## Films that contain aluminium: calculated surface energy and mean nearest-neighbour distance

We calculated the surface energy and mean nearest-neighbour distance of 9 films that contain aluminium with MACE-MPA-0+D3(BJ), using MACE, and the results are collected in the table.

```
crystal,crystal structure,film,surface energy (J/m²),mean nearest-neighbour distance (Å)
AlInAs2(11-20),P3m1,10.4 Å,0.7,2.495
Al3GaSbAs3(010),Cm,6.1 Å,0.8,2.453
Al3As2P(11-20),P3m1,4.0 Å,0.9,2.364
AlInP2(11-20),R3m,6.1 Å,0.9,2.380
AlP(110),zinc blende,7.7 Å,1.1,2.322
Al2Ga2GeO8(001),C2/m,22.9 Å,1.5,1.838
TaAlN2O(010),Cc,12.2 Å,1.6,1.812
Al2Ru(100),I4/mmm,6.3 Å,2.7,2.528
NbAlFe2(110),Heusler,4.2 Å,2.8,2.498
```

If we set the mean nearest-neighbour distance against the surface energy, no clear pattern emerges for these crystals. Compare AlInAs2(11-20) with NbAlFe2(110). The mean nearest-neighbour distance is almost equal (2.495 Å against 2.498 Å), while the surface energy is 0.7 J/m² for the one and 2.8 J/m² for the other.